# A survey of ionisation energy, electron affinity and minimum direct gap in films with (110) faces that contain oxygen

Calculations with r2SCAN+D3(BJ)-ATM in the unnamed code supplied the ionisation energy, electron affinity and minimum direct gap for the 10 films with (110) faces that contain oxygen listed here.

```
crystal,crystal structure,film,ionisation energy (eV),electron affinity (eV),minimum direct gap (eV)
K2O(110),antifluorite,4.5 Å,2.3,1.06,1.2
Mg3Zn2O5(110),I4/mmm,4.2 Å,5.1,2.41,3.2
ZrO2(110),P2_1/c,3.6 Å,6.7,2.40,4.3
Bi2SeO6(110),Ccce,10.7 Å,6.8,3.62,3.2
Ca2Ge3O8(110),C2/m,5.1 Å,7.2,3.43,3.9
ThSiO4(110),I4_1/amd,10.1 Å,7.3,2.52,4.7
SnO2(110),Pbcn,11.0 Å,7.5,5.69,1.8
HfSiO4(110),I4_1/amd,4.7 Å,8.2,3.59,4.6
GeO2(110),rutile,12.5 Å,8.3,5.96,2.3
BSbO4(110),I4_1/amd,6.7 Å,8.4,6.34,2.1
```

In this table, the electron affinity and the minimum direct gap show no clear relation to each other.